The table below gives the density, formation energy and mean nearest-neighbour distance of 12 crystals of space group Pmm2 that contain silicon, calculated with PET-OMat-S in UPET 0.3.1.

```
crystal       density (g/cm³)  formation energy (eV/atom)  mean nearest-neighbour distance (Å)
Si5Ge2PbC4                5.0                       0.406                                2.074
Si5Ge2SnC4                4.3                       0.285                                2.067
Co5Pd3Si2Ge2              8.9                      -0.268                                2.376
Nb4Zn3Al6Si3              5.5                      -0.327                                2.650
Pt2SiGe                  11.8                      -0.418                                2.534
Zr5Ta3Si8                 7.2                      -0.423                                2.652
ZrHfV2Si4                 6.4                      -0.440                                2.553
CoNiSi2                   6.3                      -0.452                                2.350
ZrTi2CoSi4                4.9                      -0.467                                2.457
ZrHf2TiSi4                7.3                      -0.495                                2.675
ZrTi3Si2Ge2               5.5                      -0.500                                2.649
Zr2HfTiSi4                6.2                      -0.520                                2.688
```

On the whole, a higher formation energy goes with a smaller mean nearest-neighbour distance. One departure from the tendency involves Nb4Zn3Al6Si3 and CoNiSi2. Although Nb4Zn3Al6Si3 has the higher formation energy of the two, at -0.327 eV/atom against -0.452 eV/atom, its mean nearest-neighbour distance of 2.650 Å is larger than the 2.350 Å of CoNiSi2. Of the crystals listed, Si5Ge2PbC4 has the highest formation energy (0.406 eV/atom) and Zr2HfTiSi4 the lowest formation energy (-0.520 eV/atom).